Calculations with PBEsol+D3(BJ) in GPAW were made for 10 crystals that contain arsenic, and the minimum direct gap and volume per atom obtained from them are listed below.

```json
[
  {"crystal": "Ga4SbAsP2", "structure": "Amm2", "minimum direct gap (eV)": 0.19, "volume per atom (Å³)": 22.4},
  {"crystal": "MgSiAs2", "structure": "I-42d", "minimum direct gap (eV)": 0.95, "volume per atom (Å³)": 22.7},
  {"crystal": "GaAlAs2", "structure": "R3m", "minimum direct gap (eV)": 0.98, "volume per atom (Å³)": 22.4},
  {"crystal": "GaAlAs2", "structure": "Pmc2_1", "minimum direct gap (eV)": 1.09, "volume per atom (Å³)": 22.4},
  {"crystal": "Al4Ga2As5P", "structure": "P3m1", "minimum direct gap (eV)": 1.13, "volume per atom (Å³)": 22.0},
  {"crystal": "Al2Ga2AsP3", "structure": "Amm2", "minimum direct gap (eV)": 1.38, "volume per atom (Å³)": 20.6},
  {"crystal": "AlGa3AsP3", "structure": "Cm", "minimum direct gap (eV)": 1.50, "volume per atom (Å³)": 20.7},
  {"crystal": "CaMg2As2", "structure": "P-3m1", "minimum direct gap (eV)": 1.79, "volume per atom (Å³)": 22.0},
  {"crystal": "AlAs", "structure": "zinc blende", "minimum direct gap (eV)": 2.09, "volume per atom (Å³)": 22.4},
  {"crystal": "NaAsF6", "structure": "R-3", "minimum direct gap (eV)": 5.41, "volume per atom (Å³)": 13.2}
]
```

The values of the volume per atom spanned the range between NaAsF6, with 13.2 Å³, and MgSiAs2, with 22.7 Å³. Crystals with a larger minimum direct gap tended to have a smaller volume per atom. One exception was AlAs: its minimum direct gap was larger than that of Al4Ga2As5P (2.09 eV against 1.13 eV), yet its volume per atom, 22.4 Å³, was larger than the 22.0 Å³ of Al4Ga2As5P.